The minimum direct gaps of crystals that contain calcium

Using VASP with LMBJ, the minimum direct gaps were calculated for 6 crystals that contain calcium, and the table below gives the values. Before these calculations, all structures were relaxed with r2SCAN. The mean atomic mass follows from the chemical formula alone and is not a result of the calculations.

\begin{tabular}{lrrr}
\hline
crystal & structure & mean atomic mass (u) & minimum direct gap (eV) \\
\hline
CaO & rock salt & 28.0 & 5.8 \\
CaWO4 & I4\_1/a & 48.0 & 5.2 \\
SrCa2O3 & Immm & 36.0 & 5.0 \\
CaZn3O4 & R-3m & 37.5 & 3.7 \\
CaWS4 & I4\_1/a & 58.7 & 1.5 \\
CaWSe4 & I4\_1/a & 90.0 & 0.9 \\
\hline
\end{tabular}

At one end of the range lies CaO, with a minimum direct gap of 5.8 eV. At the other lies CaWSe4, with 0.9 eV. A tendency can be seen for the minimum direct gap to be smaller in crystals whose mean atomic mass is higher. For CaWO4 and SrCa2O3 the tendency does not hold. With 48.0 u, the mean atomic mass of CaWO4 is higher than the 36.0 u of SrCa2O3, yet its minimum direct gap, 5.2 eV, is larger than 5.0 eV. The minimum direct gap decreases steadily through CaWO4 5.2 eV, CaWS4 1.5 eV, CaWSe4 0.9 eV, where a single element descends its group.